# Fermi velocity and density of states near the Fermi level computed for crystals that contain lithium

This table contains calculated values of the Fermi velocity and density of states near the Fermi level for 10 crystals that contain lithium. The calculations were made with LDA in GPAW 26.7.0. The crystal structures were relaxed with r2SCAN before these calculations. The mean atomic mass column follows directly from the formula, not from the calculations.

\begin{tabular}{lrrr}
\hline
crystal & mean Fermi velocity (×10⁵ m/s) & DOS within 0.2 eV of the Fermi level (states/eV per atom) & mean atomic mass (u) \\
\hline
LiBi (P4/mmm) & 13.2 & 0.33 & 108 \\
LiMg2Hg (Heusler) & 11.5 & 0.25 & 64 \\
LiZnH2 (P4/mmm) & 9.2 & 0.16 & 19 \\
LiAg (CsCl type) & 10.0 & 0.30 & 57 \\
LiMoC2 (R-3m) & 4.4 & 0.36 & 32 \\
LiNi2Si (Heusler) & 5.3 & 0.56 & 38 \\
Li2CdGe (Heusler) & 8.9 & 0.33 & 50 \\
LiAuSn2 (P-3m1) & 9.6 & 0.35 & 110 \\
LiPd2Sn (Heusler) & 8.5 & 0.41 & 85 \\
LiGa2Ir (Heusler) & 8.1 & 0.39 & 85 \\
\hline
\end{tabular}

Among the crystals listed, the density of states near the Fermi level is highest for LiNi2Si at 0.56 states/eV per atom and lowest for LiZnH2 at 0.16 states/eV per atom. Crystals with a higher Fermi velocity tend to have a lower density of states near the Fermi level. This does not hold for LiBi and LiZnH2. The Fermi velocity of LiBi is higher, 13.2 ×10⁵ m/s against 9.2 ×10⁵ m/s, while its density of states near the Fermi level is higher, 0.33 states/eV per atom against 0.16 states/eV per atom.